# Formation energy and mean nearest-neighbour distance of crystals that contain lanthanum

We used VASP with PBEsol to calculate the formation energy and mean nearest-neighbour distance of 12 crystals that contain lanthanum. The table shows what came out. The mean atomic mass in the table is not a calculated result, since it follows directly from the formula. These results do not tell us if all the crystals can be made in practice. Some of them have only been described on paper.

```
crystal         structure  mean atomic mass (u)  formation energy (eV/atom)  mean nearest-neighbour distance (Å)
LaOF         half-Heusler                  58.0                       -3.88                               2.4638
LaLuScAlO6             R3                  48.2                       -3.34                               2.0278
LaScNb2O8              Cm                  41.5                       -3.14                               1.9657
LaNbO4              P-4m2                  49.3                       -2.94                               2.1501
La2ScRuO6            I4/m                  52.0                       -2.90                               2.1047
BaLa2FeO6             R-3                  56.7                       -2.58                               2.0737
LaGeNO2              Pmma                  51.5                       -1.95                               2.0447
LiLaW2S8              I-4                  64.2                       -0.78                               2.3169
La2Al3Sn             Pmm2                  79.6                       -0.56                               2.8183
CaLa3In4             I4mm                 114.5                       -0.54                               3.2164
La2Zn6Ge2Sn          Amm2                  84.9                       -0.44                               2.6524
LaCdCuPd            F-43m                 105.3                       -0.35                               2.9679
```

The largest mean nearest-neighbour distance we found belongs to CaLa3In4, at 3.2164 Å. The smallest belongs to LaScNb2O8, at 1.9657 Å. Crystals with a larger mean nearest-neighbour distance mostly also have a higher mean atomic mass. One case that goes against this is LaNbO4 compared with BaLa2FeO6. With a mean nearest-neighbour distance of 2.1501 Å against 2.0737 Å, LaNbO4 has the larger mean nearest-neighbour distance, but its mean atomic mass of 49.3 u is lower than the 56.7 u of BaLa2FeO6.